Table of maximum atomic spin moment, degree of spin polarisation near the Fermi level and density of states near the Fermi level for crystals of three elements

Here are 8 crystals of three elements. For each one we give the maximum atomic spin moment, degree of spin polarisation near the Fermi level and density of states near the Fermi level, calculated with LDA in SIESTA 5.4.2.

```
crystal	max. spin moment of an atom (μB)	degree of spin polarisation (%)	DOS within 0.2 eV of the Fermi level (states/eV per atom)
Mn2CoSb (F-43m)	2.77	95.91	0.78
Co2CuAg (P-6m2)	1.49	68.93	1.12
BiFeO3 (cubic perovskite)	2.33	65.34	0.55
CaCrO2 (P4/mmm)	1.57	53.56	0.68
Co4Ni2Ir (Cm)	1.56	27.94	1.33
Co3Pt2Re3 (P-6m2)	0.66	23.04	1.04
TiCo2Sn (Heusler)	0.66	19.14	1.01
MnCoPd2 (C2/m)	3.33	15.60	1.15
```

In this table, the maximum atomic spin moment and the degree of spin polarisation near the Fermi level show no clear relation.